**Calculated electron affinity, ionisation energy and band gap of films that contain indium**

We report the electron affinity, ionisation energy and band gap of 13 films that contain indium, calculated at the PBE+D3 level with CP2K. The geometries used here were obtained from earlier relaxations with PBE.

| crystal | crystal structure | film | electron affinity (eV) | ionisation energy (eV) | band gap (eV) |
|---|---|---|---|---|---|
| InHO2(100) | Pmn2_1 | 6.7 Å | 5.1 | 6.68 | 1.585 |
| Al2Ga2InAs5(010) | Cm | 6.2 Å | 4.7 | 5.15 | 0.412 |
| In2S3(10-11) | R-3c | 5.5 Å | 4.7 | 5.98 | 1.332 |
| ZnAlInO4(11-20) | R3m | 6.6 Å | 4.6 | 6.29 | 1.718 |
| GaInAs2(11-20) | R3m | 6.3 Å | 4.5 | 4.98 | 0.444 |
| InCuO2(11-20) | R-3m | 5.0 Å | 4.4 | 4.67 | 0.232 |
| GaInS3(010) | Cm | 5.8 Å | 4.4 | 6.22 | 1.869 |
| GaInAsP(010) | Cm | 10.3 Å | 4.1 | 5.16 | 1.069 |
| GaInSb2(11-20) | R3m | 11.4 Å | 4.1 | 4.54 | 0.471 |
| Ga2In3P5(100) | I-4m2 | 8.2 Å | 4.0 | 5.27 | 1.298 |
| GaIn4As3P2(100) | Imm2 | 4.2 Å | 3.9 | 5.23 | 1.312 |
| InAlSb2(11-20) | R3m | 4.5 Å | 3.7 | 4.96 | 1.233 |
| In3Sb2P(11-20) | P3m1 | 4.5 Å | 3.7 | 4.98 | 1.306 |

The largest band gap in the table belongs to GaInS3(010) (1.869 eV), and the smallest to InCuO2(11-20) (0.232 eV). In broad terms, the ionisation energy tends to be higher where the band gap is larger. One exception is InAlSb2(11-20) relative to Al2Ga2InAs5(010). The band gap is 1.233 eV for InAlSb2(11-20) and 0.412 eV for Al2Ga2InAs5(010), but the ionisation energy of InAlSb2(11-20), 4.96 eV, is lower than the 5.15 eV of Al2Ga2InAs5(010).